**Table of formation energy, density and density of states near the Fermi level for crystals that contain nickel**

Below you'll find 16 crystals that contain nickel with their formation energy, density and density of states near the Fermi level. These are calculated values. The method was PBEsol, run in VASP 6.6.1.

| crystal | formation energy (eV/atom) | density (g/cm³) | DOS within 0.2 eV of the Fermi level (states/eV per atom) |
|---|---|---|---|
| Ni2AuBi (Heusler) | 0.094 | 14.09 | 0.5 |
| Co3NiPt (P3m1) | 0.235 | 11.43 | 0.9 |
| CoNi2Ir3Si3 (I-4m2) | -0.024 | 11.21 | 1.1 |
| FeNiRu2 (C2/m) | 0.149 | 10.83 | 1.2 |
| Co3Ni2Pd3 (Pmm2) | 0.064 | 10.52 | 1.2 |
| Mn2GaNi4Pb (R-3m) | -0.070 | 10.02 | 0.6 |
| NiPdSn2 (Pmc2_1) | -0.409 | 9.44 | 0.3 |
| Fe7Ni (P-6m2) | 0.008 | 9.38 | 1.2 |
| GaNi2Sb (Pmn2_1) | -0.293 | 8.69 | 0.3 |
| Ni2IrRuSi4 (Pm) | -0.630 | 8.50 | 0.3 |
| CaHfNi4Si4 (C2/m) | -0.748 | 6.73 | 0.6 |
| Ti2NiCu (P4/mmm) | -0.202 | 6.69 | 1.4 |
| MgZnNi (Imma) | -0.274 | 5.85 | 0.4 |
| NiRu2Si6 (Immm) | -0.438 | 5.67 | 0.4 |
| FeNiP2Br2 (Pm) | -0.276 | 5.58 | 0.5 |
| CoNiMoSi6 (Imm2) | -0.332 | 5.16 | 0.3 |

Crystals with a higher density mostly have a higher formation energy as well. It is a tendency, not a strict rule. NiPdSn2 is one case that doesn't fit. Its density of 9.44 g/cm³ is higher than the 6.69 g/cm³ of Ti2NiCu. Its formation energy of -0.409 eV/atom is lower than the -0.202 eV/atom of Ti2NiCu.